# Calculated minimum direct gaps, crystals that contain magnesium

The following table holds minimum direct gaps of 9 crystals that contain magnesium, as computed with optB88-vdW in SIESTA. Before these calculations, another method, r2SCAN, relaxes the crystal structures. The column of mean atomic mass comes from the chemical formula alone.

```
crystal,structure,minimum direct gap (eV),mean atomic mass (u)
MgTiO3,P4mm,3.22,24.0
Mg3Pb5SeS7,R3m,0.92,88.3
Mg2GaIn3O8,R-3m,2.06,42.2
MgSnPb2Te4,P2/m,0.54,133.5
MgTi2O5,Cmcm,2.88,25.0
MgZnO2,Pmc2_1,2.28,30.4
Ba2MgSO6,Fm-3m,1.53,42.7
Mg2Cd2HgTeSe4,C2,1.05,91.8
MgMoN2,P6_3/mmc,1.63,37.1
```

The minimum direct gap is largest for MgTiO3 (3.22 eV) and smallest for MgSnPb2Te4 (0.54 eV). The mean atomic mass and the minimum direct gap tend to move in opposite directions: a higher mean atomic mass usually comes with a smaller minimum direct gap. Compare Mg2GaIn3O8 with MgMoN2: the mean atomic mass of Mg2GaIn3O8 is higher (42.2 u against 37.1 u), and still its minimum direct gap is larger, at 2.06 eV against 1.63 eV. Mean minimum direct gap: 2.39 eV for the 5 crystals that contain oxygen, 1.03 eV for all others.

Whether each of these crystals can actually be made does not follow from the calculations, and some are known only on paper.